**Computed values of degree of spin polarisation near the Fermi level and net spin moment per atom for crystals of two elements**

The degree of spin polarisation near the Fermi level and net spin moment per atom of 15 crystals of two elements were obtained from r2SCAN calculations run in VASP, and the results are tabulated here. The calculations used structures previously relaxed with PBEsol.

| crystal | structure | degree of spin polarisation (%) | net moment per atom (μB) |
|---|---|---|---|
| Mn3Al4 | Immm | 30.4 | 1.24 |
| Co7Rh | Fmmm | 69.0 | 1.74 |
| CoCu3 | Cu3Au type | 43.5 | 0.42 |
| Fe3Ni2 | C2/m | 68.6 | 1.92 |
| HfFe2 | cubic Laves | 0.6 | 1.17 |
| Cr3Se4 | C2/m | 98.1 | 1.43 |
| Ti2Ta | cubic Laves | 9.0 | 0.69 |
| CeTe | rock salt | 82.4 | 0.55 |
| NiAg | P3m1 | 58.6 | 0.31 |
| Fe3Si | Fm-3m | 34.7 | 1.57 |
| MnSn2 | I4/mcm | 14.2 | 0.83 |
| MnFe7 | Cmmm | 16.3 | 2.21 |
| Co4Ni | Immm | 70.4 | 1.58 |
| MnGa | P2_13 | 35.8 | 1.48 |
| FeCo8 | I4/mmm | 64.1 | 1.90 |

In this set of crystals, the degree of spin polarisation near the Fermi level gave no clear indication of the net spin moment per atom. Of the crystals in the table, 5 contain iron. Their net spin moment per atom averaged 1.75 μB, whereas the others averaged 1.03 μB.